Arsenic vacancies and their outward shift of the neighbours and defect formation energy

The table below lists the outward shift of the neighbours and defect formation energy of 12 arsenic vacancies, all calculated with PBE in GPAW.

<table>
<tr><th>crystal</th><th>crystal structure</th><th>defect</th><th>mean outward shift of neighbours (Å)</th><th>defect formation energy (eV)</th></tr>
<tr><td>Ge3As4</td><td>P-43m</td><td>As vacancy, cell of 27 atoms</td><td>-0.3</td><td>1.575</td></tr>
<tr><td>MgCuAs</td><td>P4/nmm</td><td>As vacancy, cell of 23 atoms</td><td>-0.1</td><td>1.869</td></tr>
<tr><td>LiCrAsBr</td><td>P3m1</td><td>As vacancy, cell of 35 atoms</td><td>0.2</td><td>1.963</td></tr>
<tr><td>In4As3P</td><td>R3m</td><td>As vacancy (site 2 of 3), cell of 31 atoms</td><td>-0.2</td><td>2.261</td></tr>
<tr><td>In2AsP</td><td>R3m</td><td>As vacancy, cell of 27 atoms</td><td>-0.2</td><td>2.344</td></tr>
<tr><td>GaInAs2</td><td>P-4m2</td><td>As vacancy, +1.5% biaxial strain in the (001) plane, cell of 31 atoms</td><td>-0.1</td><td>2.594</td></tr>
<tr><td>AlGa7As8</td><td>Cm</td><td>As vacancy (site 2 of 6), cell of 31 atoms</td><td>-0.1</td><td>2.884</td></tr>
<tr><td>Ga3AlAs4</td><td>Pm</td><td>As vacancy (site 2 of 4), cell of 31 atoms</td><td>-0.2</td><td>3.237</td></tr>
<tr><td>LiBeAs</td><td>P4/nmm</td><td>As vacancy, cell of 47 atoms</td><td>-0.1</td><td>3.344</td></tr>
<tr><td>GaAlAs2</td><td>P-4m2</td><td>As vacancy, cell of 31 atoms</td><td>-0.2</td><td>3.605</td></tr>
<tr><td>Al2GaAs2P</td><td>P3m1</td><td>As vacancy (next to 3 Al and 1 Ga), cell of 23 atoms</td><td>-0.2</td><td>3.641</td></tr>
<tr><td>B6As</td><td>R-3m</td><td>As vacancy, cell of 27 atoms</td><td>0.1</td><td>5.546</td></tr>
</table>

If we set the outward shift of the neighbours against the defect formation energy, no clear pattern emerges for these crystals. Of all the crystals listed, the As vacancy in B6As has the highest defect formation energy (5.546 eV) and the As vacancy in Ge3As4 the lowest (1.575 eV). Here the defects are neutral, and the energies refer to exchange of atoms with the pure elements.